## Table of lattice parameter a, band gap and Fermi velocity for crystals with the wurtzite structure

I calculated lattice parameter a, band gap and Fermi velocity for 10 crystals with the wurtzite structure with r2SCAN, using GPAW 26.7.0. The results are collected in the table below.

| crystal | a (Å) | band gap (eV) | mean Fermi velocity (×10⁵ m/s) |
|---|---|---|---|
| RuAs | 3.8131 | 0.0 | 5.307 |
| GaSi | 3.7349 | 0.0 | 9.044 |
| WAs | 3.0571 | 0.0 | 3.705 |
| WN | 2.9010 | 0.0 | 4.091 |
| PtS | 3.5752 | 0.0 | 4.449 |
| WP | 3.0615 | 0.0 | 4.618 |
| WC | 3.1195 | 0.0 | 3.557 |
| InS | 3.9283 | 0.0 | 4.162 |
| PdO | 2.9356 | 0.0 | 3.157 |
| PdTe | 3.9603 | 0.0 | 5.598 |

Sorting by lattice parameter a shows a tendency: the crystals with a larger lattice parameter a mostly have a higher Fermi velocity. This does not hold for WC and WN. Although WC has the larger lattice parameter a (3.1195 Å against 2.9010 Å), its Fermi velocity of 3.557 ×10⁵ m/s is lower than that of WN, 4.091 ×10⁵ m/s.

For the series WN 2.9010 Å, WP 3.0615 Å, WAs 3.0571 Å, in which one element moves down its group, I find that the lattice parameter a goes up at some steps and down at others. Of all the crystals, PdTe has the largest lattice parameter a, at 3.9603 Å, and WN has the smallest, at 2.9010 Å. The mean lattice parameter a is 3.0348 Å for the 4 crystals that contain tungsten and 3.6579 Å for those that do not.